### Mean nearest-neighbour distance and longitudinal speed of sound of crystals that contain tin

Calculations with HSE06 in the unnamed plane-wave code gave the mean nearest-neighbour distance and longitudinal speed of sound of 9 crystals that contain tin shown in the table.

| crystal | mean nearest-neighbour distance (Å) | longitudinal speed of sound (km/s) |
|---|---|---|
| SiGe2Sn3N8 (Cm) | 1.9528 | 7.7 |
| BaSnO3 (cubic perovskite) | 2.2314 | 6.4 |
| Si3Sn3N8 (Imm2) | 1.8934 | 8.2 |
| PdSn2 (fluorite) | 2.7989 | 3.8 |
| Ba2TiSnO6 (Fm-3m) | 2.1619 | 6.9 |
| Si2GeSn3N8 (Cm) | 1.9071 | 7.9 |
| Ge3Sn3N8 (Imm2) | 1.9863 | 7.4 |
| CeSnO4 (R-3m) | 2.2262 | 6.4 |
| RhSn2 (fluorite) | 2.7359 | 4.3 |

Among the crystals listed, longitudinal speed of sound is highest for Si3Sn3N8 and lowest for PdSn2, with 8.2 km/s and 3.8 km/s respectively. Crystals with a larger mean nearest-neighbour distance tend to have a lower longitudinal speed of sound. Crystals that contain nitrogen (4 entries) have a mean longitudinal speed of sound of 7.8 km/s, the others one of 5.6 km/s.